Here I have collected band gap and volume per atom for 8 crystals of space group Cmcm that contain oxygen. All values were calculated with PBE, using VASP 6.6.1.

| crystal | band gap (eV) | volume per atom (Å³) |
|---|---|---|
| La2SnO5 | 2.87 | 17.94 |
| Ga2GeO5 | 2.36 | 11.18 |
| SnBi2O5 | 1.92 | 17.42 |
| CaSn2O5 | 1.48 | 14.83 |
| Na2GeO2 | 0.17 | 15.80 |
| AlO2 | 0.00 | 8.83 |
| SrTi2O4 | 0.00 | 11.62 |
| TeO | 0.00 | 18.76 |

Knowing the band gap of a crystal here says little about its volume per atom.